The volume per atom and density in this table belong to 13 crystals of space group Pm and result from calculations with CHGNet 0.3.0 in the chgnet package. The formula alone fixes the mean atomic mass, so this column does not come from the calculations.

```
crystal      mean atomic mass (u)  volume per atom (Å³)  density (g/cm³)
Al4Sb2AsP                      57                 25.44            3.732
ZrHfTi2S8                      52                 19.18            4.487
La3YO6                         60                 16.05            6.226
HfWO5                          63                 14.20            7.390
WSnO5                          55                 14.16            6.408
NiPdIr2Si4                     83                 14.12            9.728
Ta2NbVO10                      48                 13.90            5.683
Ni2PdPtSi4                     66                 13.66            8.070
BaTiO3                         47                 13.58            5.701
CoRu3Si4                       59                 13.12            7.508
Ni3PtSi4                       60                 12.99            7.728
TaSiC2                         58                 12.17            7.948
Hf3Nb2Cr3N8                    62                 10.40            9.873
```

In general, a higher density goes with a smaller volume per atom in this table. NiPdIr2Si4 does not fit this tendency: its density is higher than that of CoRu3Si4 (9.728 g/cm³ against 7.508 g/cm³), yet its volume per atom is larger, 14.12 Å³ against 13.12 Å³. The heavier atoms of NiPdIr2Si4 explain why it is denser than CoRu3Si4 despite its larger volume per atom. Its mean atomic mass is 83 u, compared with 59 u for CoRu3Si4. Al4Sb2AsP has the largest volume per atom in the table, 25.44 Å³, and Hf3Nb2Cr3N8 has the smallest, 10.40 Å³. Whether all of these crystals can be made is a question these calculations do not answer. Some exist only on paper.